### Crystals that contain arsenic compared by formation energy and density of states near the Fermi level

The table lists the formation energy and density of states near the Fermi level of 17 crystals that contain arsenic, calculated with PBEsol in Quantum ESPRESSO. The mean atomic mass needs no calculation beyond the formula itself.

```
crystal             mean atomic mass (u)  formation energy (eV/atom)  DOS within 0.2 eV of the Fermi level (states/eV per atom)
BAs (rock salt)                    42.87                      0.8150                                                       0.39
BAsC2 (Pmm2)                       27.44                      0.6219                                                       0.02
Mn3Cu3Sb2As (P3m1)                 74.88                      0.1561                                                       0.49
AlIn4As3N2 (Cm)                    73.90                     -0.0191                                                       0.10
Al2SbAs (Cm)                       62.66                     -0.0246                                                       0.36
Ga2In3Sb4As (R3m)                 104.59                     -0.1007                                                       0.04
Ga2In2Sb3As (R3m)                 101.16                     -0.1187                                                       0.03
InBAsN (R3m)                       53.64                     -0.1314                                                       0.04
AlGa4As3N2 (R3m)                   55.87                     -0.2041                                                       0.08
TiNbAsC (P4/mmm)                   56.93                     -0.2458                                                       0.54
VAlAsN (P3m1)                      41.71                     -0.3124                                                       0.53
Mo2AsP (Pmn2_1)                    74.45                     -0.4790                                                       0.53
ZrCuSiAs (P4/nmm)                  64.44                     -0.6857                                                       0.19
BaPd2AsP (P4mm)                    91.21                     -0.8014                                                       0.39
SrPd2AsP (P4mm)                    81.27                     -0.8119                                                       0.32
Zr5As3C2 (R-3m)                    70.49                     -0.9968                                                       0.33
MnAsO3 (R3m)                       35.57                     -1.3637                                                       0.15
```

The density of states near the Fermi level and the formation energy appear unrelated for these crystals.

These results say nothing about whether every crystal listed can actually be made. Some of them exist only on paper.